Crystals of space group Pmm2: band gap, Poisson's ratio, density and bulk modulus from calculation

Using GPAW 26.7.0 at the PBEsol level, the band gap, Poisson's ratio, density and bulk modulus were worked out for 16 crystals of space group Pmm2, as the table shows.

| crystal | band gap (eV) | Poisson's ratio | density (g/cm³) | bulk modulus (GPa) |
|---|---|---|---|---|
| ZnHgTeSe | 0.00 | 0.34 | 7.0 | 51.22 |
| TaNb2VN4 | 0.00 | 0.22 | 9.7 | 341.96 |
| SnPbSeS | 0.00 | 0.28 | 6.9 | 47.81 |
| Hg4Te3S | 0.00 | 0.36 | 7.9 | 45.01 |
| GaIn3Sb4 | 0.00 | 0.29 | 5.7 | 45.76 |
| Mo2AsP | 0.00 | 0.26 | 8.2 | 216.85 |
| GaIn3As4 | 0.00 | 0.29 | 5.5 | 59.66 |
| TiNbN2 | 0.00 | 0.24 | 7.0 | 302.77 |
| Ga4SbAs3 | 0.00 | 0.26 | 5.3 | 63.87 |
| SiGe2Pb | 0.00 | 0.26 | 6.1 | 56.75 |
| Zn3HgTe2Se2 | 0.31 | 0.32 | 6.3 | 54.57 |
| Cd4TeSeS2 | 0.39 | 0.37 | 5.4 | 53.84 |
| B4SbAsP2 | 0.59 | 0.16 | 4.7 | 143.18 |
| Al4SbAs3 | 0.77 | 0.27 | 3.9 | 66.85 |
| Al4As3P | 1.19 | 0.27 | 3.4 | 75.84 |
| MgZnTeSe | 1.22 | 0.34 | 4.5 | 48.52 |

Among these crystals, TaNb2VN4 had the highest bulk modulus, at 341.96 GPa, and Hg4Te3S the lowest, at 45.01 GPa. Crystals with a higher bulk modulus mostly had a lower Poisson's ratio. Not every pair followed this tendency. Cd4TeSeS2 had the higher bulk modulus (53.84 GPa against 45.76 GPa for GaIn3Sb4), yet its Poisson's ratio was higher: 0.37 against 0.29. A similar departure appeared when Zn3HgTe2Se2 was set beside SnPbSeS. Although the bulk modulus of Zn3HgTe2Se2 was higher, at 54.57 GPa to 47.81 GPa, its Poisson's ratio was higher, at 0.32 against 0.28.

With PBEsol, band gaps usually come out smaller than the measured ones.